Below are 12 crystals of four elements. For each one the volume per atom and formation energy were calculated with SevenNet-0+D3(BJ), using SevenNet.

```
crystal              volume per atom (Å³)  formation energy (eV/atom)
SbAsTeSe2 (R3m)                     25.81                      -0.142
Al2GaInN4 (P-42m)                   11.96                      -0.868
CaCdH4O4 (P2/m)                     10.32                      -1.562
Sr2MgTeO6 (C2/m)                    12.58                      -2.478
Sr2ZrPbO6 (Amm2)                    15.06                      -2.529
Ba2TiSnO6 (P4/mmm)                  13.63                      -2.793
La2ZrPbO6 (P2_1/c)                  16.41                      -2.940
LaYI2O2 (Imma)                      23.82                      -2.996
Sr4Zr3TiO12 (Im-3m)                 13.93                      -3.282
Zr2HfTiO8 (Pmm2)                    10.91                      -3.322
SrLaScO4 (I4mm)                     14.58                      -3.404
BaSrCa2F8 (P2/m)                    15.97                      -3.928
```

There is no clear connection between the volume per atom and the formation energy in these data. The volume per atom ranges from 10.32 Å³ for CaCdH4O4 to 25.81 Å³ for SbAsTeSe2.